Results for crystals of space group P2/m: lattice parameter b and lattice parameter c

Each row gives lattice parameter b and lattice parameter c for one of 6 crystals of space group P2/m. The values come from rVV10 calculations in Quantum ESPRESSO 7.5.

| crystal | b (Å) | c (Å) |
|---|---|---|
| HfPtS4 | 3.656 | 6.04 |
| MgZnCl4 | 3.629 | 6.28 |
| IrOsSe4 | 3.690 | 6.48 |
| ZnCdCl4 | 3.745 | 6.52 |
| CaZnCl4 | 3.854 | 6.65 |
| ZrHfTe2Se2 | 3.905 | 6.75 |

The lattice parameter c and the lattice parameter b tend to increase together in this table. MgZnCl4 and HfPtS4 go against this tendency. MgZnCl4 has the larger lattice parameter c of the two (6.28 Å against 6.04 Å). Yet its lattice parameter b is smaller: 3.629 Å against 3.656 Å. ZrHfTe2Se2 has the largest lattice parameter b in the table, at 3.905 Å. MgZnCl4 has the smallest, at 3.629 Å.